Results for point defects in crystals that contain gallium (maximum atomic spin moment and maximum gap near the Fermi level)

The table lists 8 point defects in crystals that contain gallium with their maximum atomic spin moment and maximum gap near the Fermi level. Every value comes from my PBE+D3(BJ) calculations in VASP. The structures themselves come from an earlier relaxation with PBEsol.

```
crystal    crystal structure                                      defect  max. spin moment of an atom (μB)  max. gap near the Fermi level (eV)
Al2GaP3                 P3m1          P-on-Ga antisite, cell of 24 atoms                              0.00                               0.457
Ga2HgSe4                 I-4                  Sn-doped, cell of 35 atoms                              0.15                               0.737
GaAlN2                Pmc2_1            H interstitial, cell of 33 atoms                              0.28                               1.166
AlGaO3                    Cc                   P-doped, cell of 40 atoms                              0.36                               1.489
GaSe                       –                             5.56% Hg, sheet                              0.09                               2.048
Al3GaO6                   Cm     far pair of N dopants, cell of 30 atoms                              0.55                               2.185
AlGa2InO6                 R3  Ga vacancy (site 1 of 2), cell of 39 atoms                              0.38                               2.486
Al2GaInO6                 R3  Al vacancy (site 1 of 2), cell of 39 atoms                              0.34                               2.910
```

The spread in maximum gap near the Fermi level is set by the Al vacancy in Al2GaInO6, at 2.910 eV, and the P-on-Ga antisite in Al2GaP3, at 0.457 eV. As far as I can see, maximum gap near the Fermi level and maximum atomic spin moment tend to rise together here. An exception I noticed is GaSe with 5.56% Hg: its maximum gap near the Fermi level of 2.048 eV is above the 1.166 eV of the H interstitial in GaAlN2, but its maximum atomic spin moment, 0.09 μB, is smaller than the 0.28 μB I get for the H interstitial in GaAlN2. The same happens with the Al vacancy in Al2GaInO6 and Al3GaO6 (far pair of N dopants). The maximum gap near the Fermi level is 2.910 eV for the Al vacancy in Al2GaInO6 and 2.185 eV for Al3GaO6 (far pair of N dopants), so the maximum gap near the Fermi level of the Al vacancy in Al2GaInO6 is larger, and still the maximum atomic spin moment of the Al vacancy in Al2GaInO6 (0.34 μB) is smaller than that of Al3GaO6 (far pair of N dopants) (0.55 μB). The 4 crystals that contain oxygen have a mean maximum gap near the Fermi level of 2.268 eV. For the others it is 1.102 eV.